Results for crystals that contain silicon: minimum direct gaps

The following 7 crystals that contain silicon are shown with minimum direct gaps. The calculations used PBE+D3(BJ) and were run in VASP. The crystal structures used here were relaxed beforehand with LDA. Unlike the other values, the mean atomic mass follows directly from the formula.

```
crystal    structure  minimum direct gap (eV)  mean atomic mass (u)
MgSiO3          Pnma                    6.221                 20.08
SiGe9            R3m                    0.325                 68.18
SiGe3         P6_3mc                    0.280                 61.49
Si2GeN4       P2_1/m                    4.037                 26.40
SiC      zinc blende                    4.557                 20.05
MgSiO3           R-3                    6.621                 20.08
Si3GeO8           C2                    5.012                 23.74
```

In general, the higher the mean atomic mass, the smaller the minimum direct gap. MgSiO3 (Pnma) and SiC go against this. The mean atomic mass of MgSiO3 (Pnma) is higher, 20.08 u against 20.05 u. Yet its minimum direct gap is larger, 6.221 eV against 4.557 eV. The mean minimum direct gap is 5.951 eV for the 3 crystals that contain oxygen and 2.300 eV for the rest.